We compute the maximum zone-centre phonon frequency without LO shift and elastic constant C12 of 9 crystals of space group I-4 that contain selenium with PET-OMat-S+D3(BJ), using UPET, and collect the results in the table.

| crystal | max. phonon at Γ, no LO shift (cm⁻¹) | C12 (GPa) |
|---|---|---|
| Al4SeC2S | 763.5 | 76.1 |
| Ga4SeC2S | 691.3 | 65.0 |
| In4SeC2S | 605.2 | 60.7 |
| LiGeBSe4 | 585.2 | 12.0 |
| Cu2SiPbSe4 | 364.8 | 45.2 |
| Mg5Te4Se | 286.7 | 31.4 |
| Cu2SnPbSe4 | 214.6 | 42.6 |
| Cd5Te4Se | 175.2 | 32.8 |
| Hg5Te4Se | 156.5 | 29.7 |

Of all entries, Al4SeC2S has the highest elastic constant C12, at 76.1 GPa, and LiGeBSe4 has the lowest, at 12.0 GPa. Crystals with a higher maximum zone-centre phonon frequency without LO shift mostly have a higher elastic constant C12 as well. One exception involves LiGeBSe4 and Cu2SnPbSe4. The maximum zone-centre phonon frequency without LO shift of LiGeBSe4 is higher (585.2 cm⁻¹ against 214.6 cm⁻¹), but its elastic constant C12 is lower (12.0 GPa against 42.6 GPa).

Some of these crystals exist only on paper, and calculations like these do not reveal whether every one of them can be made.